We consider 6 crystals with the bcc structure. For each of them, mean nearest-neighbour distance, electron mean free path at 300 K and phonon-limited resistivity at 300 K were calculated with r2SCAN, using the unnamed plane-wave code.

| crystal | mean nearest-neighbour distance (Å) | electron mean free path at 300 K (nm) | resistivity from phonons at 300 K (μΩ cm) |
|---|---|---|---|
| Nb | 2.860 | 2.38 | 19.4 |
| Ta | 2.862 | 3.34 | 14.4 |
| Li | 3.012 | 12.93 | 9.9 |
| Mo | 2.729 | 13.23 | 5.4 |
| W | 2.744 | 19.30 | 5.1 |
| Na | 3.657 | 47.66 | 3.0 |

The mean nearest-neighbour distance ranges from 2.729 Å for Mo to 3.657 Å for Na. So Na has the largest value, and Mo has the smallest. Does the phonon-limited resistivity at 300 K follow the mean nearest-neighbour distance? For these crystals, no clear pattern emerges.